**Band gaps of crystals that contain titanium**

The table below lists the band gaps of 12 crystals that contain titanium, calculated with LDA in ABINIT 10.8.3. The starting point for these calculations was a set of structures already relaxed with PBEsol. Unlike the other columns, the mean atomic mass is not calculated but simply read off from the formula.

\begin{tabular}{lrr}
\hline
crystal & mean atomic mass (u) & band gap (eV) \\
\hline
TiSi2O6 (C2) & 22.23 & 4.306 \\
ZrHf2TiO8 (I-42m) & 52.01 & 3.348 \\
Ba2ZrTiO6 (Amm2) & 50.97 & 2.706 \\
Ba3Ti2O7 (Fmm2) & 51.64 & 2.107 \\
TiO2 (P4\_2/mnm) & 26.62 & 1.831 \\
BaTiO3 (cubic perovskite) & 46.64 & 1.744 \\
Ti4Ni3PtGe4 (P-43m) & 71.10 & 0.330 \\
TiNbN2 (P4/mmm) & 42.20 & 0.000 \\
Ti4C3 (R3m) & 32.50 & 0.000 \\
TiRu6W (P4/mmm) & 104.77 & 0.000 \\
Ti3AlC (Pm-3m) & 36.52 & 0.000 \\
Ti4Al3Cu (I4/mmm) & 41.99 & 0.000 \\
\hline
\end{tabular}

Within this set of crystals, the mean atomic mass and the band gap vary without any clear connection between them. The 6 crystals that contain oxygen have a mean band gap of 2.674 eV, while the remaining ones average 0.055 eV.